Calculated minimum direct gaps for crystals of space group Cm

This table holds the minimum direct gaps of 15 crystals of space group Cm. The numbers come from RPBE calculations run in GPAW 26.7.0. We did not relax the structures with the same method. The relaxation was done before, with r2SCAN. The mean atomic mass does not come from the calculations. You can get it from the formula alone.

<table>
<tr><th>crystal</th><th>mean atomic mass (u)</th><th>minimum direct gap (eV)</th></tr>
<tr><td>AlGaIn4As6</td><td>84</td><td>0.150</td></tr>
<tr><td>ZnCdHgTe3</td><td>127</td><td>0.422</td></tr>
<tr><td>Cd4Te3Se</td><td>114</td><td>0.610</td></tr>
<tr><td>MgZnHgTe3</td><td>112</td><td>0.976</td></tr>
<tr><td>ZnBeHgTe3</td><td>110</td><td>1.067</td></tr>
<tr><td>AlIn5P6</td><td>66</td><td>1.075</td></tr>
<tr><td>ZnHgSnTe3</td><td>128</td><td>1.114</td></tr>
<tr><td>Zn2Cd3HgS6</td><td>72</td><td>1.115</td></tr>
<tr><td>YScAlInN4</td><td>41</td><td>1.766</td></tr>
<tr><td>AlInO3</td><td>38</td><td>1.968</td></tr>
<tr><td>YAlO3</td><td>33</td><td>2.400</td></tr>
<tr><td>LuAlO3</td><td>50</td><td>2.433</td></tr>
<tr><td>ScAlO3</td><td>24</td><td>3.086</td></tr>
<tr><td>ZrHf2TiO8</td><td>52</td><td>3.157</td></tr>
<tr><td>AlGaO3</td><td>29</td><td>3.523</td></tr>
</table>

AlGaIn4As6 has the smallest minimum direct gap of all entries. AlGaO3 has the largest minimum direct gap. As a rule, a larger minimum direct gap comes with a lower mean atomic mass. There may be exceptions. Compare ZnHgSnTe3 (minimum direct gap 1.114 eV, mean atomic mass 128 u) with AlGaIn4As6 (minimum direct gap 0.150 eV, mean atomic mass 84 u). ZnHgSnTe3 has the larger minimum direct gap, yet the higher mean atomic mass. The minimum direct gap of ZnHgSnTe3 is 1.114 eV. That of Zn2Cd3HgS6 is 1.115 eV, almost the same. Still, their mean atomic mass values differ clearly: 128 u and 72 u.